The table lists 10 films that contain silicon together with their band gap, surface energy and ionisation energy, calculated with LDA in SIESTA.

| crystal | crystal structure | film | band gap (eV) | surface energy (J/m²) | ionisation energy (eV) |
|---|---|---|---|---|---|
| SiO2(001) | P4_12_12 | 5.2 Å | 3.39 | 2.4 | 8.1 |
| In2SiS(11-20) | R3m | 4.3 Å | 1.46 | 0.5 | 5.2 |
| CaSiGe(11-20) | R3m | 9.7 Å | 0.15 | 1.1 | 3.2 |
| LiZrSiP(100) | P4/nmm | 3.5 Å | 0.30 | 1.8 | 3.6 |
| ZnSiN2(11-20) | P3m1 | 7.6 Å | 1.22 | 1.6 | 5.3 |
| ZnSiSb2(11-20) | P3m1 | 4.3 Å | 0.84 | 0.5 | 5.2 |
| ZnSiO3(100) | C2/m | 17.6 Å | 1.81 | 2.0 | 6.8 |
| Si3N4(0001) | P6_3/m | 5.8 Å | 2.27 | 3.2 | 6.3 |
| HfSiO4(110) | I4_1/amd | 4.7 Å | 4.01 | 1.8 | 8.0 |
| SnSiO4(010) | Cmmm | 9.7 Å | 1.18 | 1.6 | 7.3 |

Of all crystals listed, SiO2(001) has the highest ionisation energy (8.1 eV) and CaSiGe(11-20) the lowest (3.2 eV). A larger band gap goes, as a rule, with a higher ionisation energy.

Of In2SiS(11-20) and SnSiO4(010), it is In2SiS(11-20) that has the larger band gap (1.46 eV, against 1.18 eV for SnSiO4(010)). Its ionisation energy, however, is lower: 5.2 eV against 7.3 eV. A mean ionisation energy of 7.5 eV is found for the 4 crystals that contain oxygen, and one of 4.8 eV for the rest.